**Calculated volume per atom, formation energy and band gap of crystals that contain oxygen**

The table below gives the volume per atom, formation energy and band gap for 15 crystals that contain oxygen. All values were obtained from LDA calculations carried out in VASP.

```
crystal     structure  volume per atom (Å³)  formation energy (eV/atom)  band gap (eV)
SiGe3O8          Immm                   8.8                     −2.3464           2.56
MnAuC2O6          R-3                  10.2                     −1.2680           0.00
MnAlBi2O6      P4/mmm                  10.6                     −2.0227           0.00
CaMgSi2O6        C2/c                  10.6                     −3.3373           5.25
NbIr2RuO8        Cmmm                  10.8                     −1.6804           0.00
La2TiMnO6       Fm-3m                  11.0                     −3.3411           0.00
TiIn2NiO6       P-6m2                  11.2                     −2.1043           0.00
SrCaTi2O6      P4/mmm                  11.3                     −3.5607           1.81
LuScV2O8        I-4m2                  11.8                     −3.2900           2.69
MgZn3O4          Amm2                  12.0                     −2.0088           1.31
HfSn2Pb3O9       Cmmm                  13.3                     −2.1176           2.61
BaSr2Sn3O9     P4/mmm                  13.4                     −2.6197           1.37
MgCd3Pb2O8       R-3m                  13.6                     −1.4642           0.00
TaPb2BiO6      P4/mmm                  14.6                     −1.7979           0.00
ThO2           rutile                  16.7                     −4.0584           4.04
```

A higher formation energy is, for most of the crystals, accompanied by a smaller band gap. This trend is not without exceptions. HfSn2Pb3O9 has a higher formation energy than La2TiMnO6 (−2.1176 eV/atom against −3.3411 eV/atom), yet its band gap is larger (2.61 eV against 0.00 eV). For the 3 crystals that contain manganese, we obtain a mean band gap of 0.00 eV, while the rest average 1.80 eV. The formation energy of TiIn2NiO6 (−2.1043 eV/atom) is close to that of HfSn2Pb3O9 (−2.1176 eV/atom), while the band gap of TiIn2NiO6 (0.00 eV) departs clearly from that of HfSn2Pb3O9 (2.61 eV). Band gaps calculated with LDA are usually smaller than measured ones.